Below are band gap and effective electron mass of 11 crystals of space group Cm that contain sulfur. They come from LDA calculations run in GPAW 26.7.0. The crystal structures were relaxed beforehand with r2SCAN. The mean atomic mass comes directly from the formula, not from the calculations.

```
crystal,band gap (eV),electron mass (mₑ),mean atomic mass (u)
Ge3Sb2Te3SeS2,0.35,0.16,90
Sc2Ge2Te3S2,0.72,0.64,76
Ge3Sb2Te3Se2S,0.38,0.15,94
Zn4Be2Cd3Hg3S12,0.57,0.11,67
Ge2BiSbS5,0.47,0.20,71
HgPb3Se2S2,0.36,0.28,131
Cd3HgS4,0.43,0.06,83
Ge3Sb2Te3S3,0.36,0.17,85
MnCdS2,0.94,0.21,58
Zn2BeHg3S6,0.34,0.07,78
ZnCd3S4,1.00,0.11,66
```

In these data, the band gap does not follow the effective electron mass in any clear way. The effective electron mass ranges from 0.06 mₑ for Cd3HgS4 to 0.64 mₑ for Sc2Ge2Te3S2.